The minimum direct gap, mean nearest-neighbour distance and density of crystals that contain mercury

The minimum direct gap, mean nearest-neighbour distance and density of 9 crystals that contain mercury were calculated with PBEsol by means of VASP 6.6.1. The values are reported in the table below.

| crystal | structure | minimum direct gap (eV) | mean nearest-neighbour distance (Å) | density (g/cm³) |
|---|---|---|---|---|
| MgZnHg2S4 | P3m1 | 0.2 | 2.429 | 5.56 |
| Mg2Hg2TeSe3 | Pm | 0.2 | 2.635 | 5.83 |
| Cu2HgSiTeSeS2 | Cm | 0.3 | 2.313 | 6.00 |
| Zn7HgTe8 | Pm | 0.8 | 2.635 | 6.07 |
| Hg4Pb4SeS7 | Cm | 1.0 | 2.622 | 6.96 |
| Hg3PbTe2Se2 | Cm | 0.4 | 2.711 | 7.66 |
| HgPb4SeS4 | Cm | 0.8 | 2.685 | 7.87 |
| Hg2Pb6Se5S3 | Pm | 0.8 | 2.737 | 8.21 |
| Hf4Hg3SnO12 | Im-3 | 2.7 | 2.148 | 10.46 |

A tendency is seen for the minimum direct gap to increase with the density: crystals with a higher density mostly show a larger minimum direct gap. Comparison of Hg3PbTe2Se2 with Zn7HgTe8 shows a departure from this pattern. The density of Hg3PbTe2Se2 is higher (7.66 g/cm³ compared with 6.07 g/cm³), whereas its minimum direct gap is smaller (0.4 eV compared with 0.8 eV). A mean minimum direct gap of 0.4 eV is obtained for the 4 crystals that contain tellurium, as compared with 1.1 eV for the others.